Computed values of the density and volume per atom are given for 7 crystals of three elements. We used PET-OMat-S+D3(BJ) within UPET. The mean atomic mass follows from the composition. It is not an output of the calculations.

```
crystal   structure  mean atomic mass (u)  density (g/cm³)  volume per atom (Å³)
AlGa2Sb3      I-4m2                  88.6              5.1                  28.9
KMgP         P4/nmm                  31.5              2.2                  24.0
HfSeS        P2_1/m                  96.5              6.9                  23.1
Zn7Se3S4        R3m                  58.8              4.7                  20.8
MgSn3O4        Amm2                  55.6              5.4                  17.1
ZrTiO4       P2_1/c                  33.8              4.8                  11.6
Al3InN4          Cm                  31.5              4.5                  11.6
```

A higher mean atomic mass usually goes with a higher density in this set. AlGa2Sb3 and MgSn3O4 form an exception. AlGa2Sb3 leads in mean atomic mass, with 88.6 u against 55.6 u. Its density is lower nonetheless, with 5.1 g/cm³ against 5.4 g/cm³. Density is mean atomic mass over volume per atom. For AlGa2Sb3, the mean atomic mass is larger than for MgSn3O4, but the volume per atom is also larger, 28.9 Å³ against 17.1 Å³. The volume difference dominates. Hence AlGa2Sb3 is the less dense crystal.